On the maximum atomic spin moment and maximum gap near the Fermi level of point defects in crystals that contain silicon

For 14 point defects in crystals that contain silicon, the table gives the maximum atomic spin moment and maximum gap near the Fermi level. The values come from calculations with PBEsol, carried out in VASP 6.6.1.

```
crystal     crystal structure                                      defect  max. spin moment of an atom (μB)  max. gap near the Fermi level (eV)
MgSiN2                    R3m                                     7.14% C                               0.3                               0.614
ZrHf2Si3N8                 P1   N vacancy (site 1 of 8), cell of 27 atoms                               0.1                               0.811
SiC                  wurtzite                   H-doped, cell of 48 atoms                               0.3                               1.437
SiGeSnN4           I2_12_12_1                  Al-doped, cell of 28 atoms                               0.1                               1.782
MgZnSi2O6                  R3                                     7.14% V                               0.9                               2.358
Si2N2O                 Cmc2_1    far pair of Nb dopants, cell of 40 atoms                               0.7                               2.471
Tl2SiF6                 Fm-3m                  Zn-doped, cell of 36 atoms                               0.4                               2.625
Mg2SiGeN4                 I-4  Mg vacancy (site 2 of 2), cell of 39 atoms                               0.3                               2.697
Si5GeN8                    Pm                                     6.25% C                               0.3                               2.918
Si2GeO6                    C2                  Bi-doped, cell of 36 atoms                               0.2                               3.147
SiO2                       C2                                    12.5% Sb                               0.2                               3.382
SiGeN2O                  P2_1                   B-doped, cell of 30 atoms                               0.2                               3.481
LiSi2N3                Cmc2_1                Si vacancy, cell of 35 atoms                               0.9                               4.033
HfSiO4               I4_1/amd                  Ba-doped, cell of 48 atoms                               0.2                               4.802
```

The maximum atomic spin moment and the maximum gap near the Fermi level show no clear relation in this table.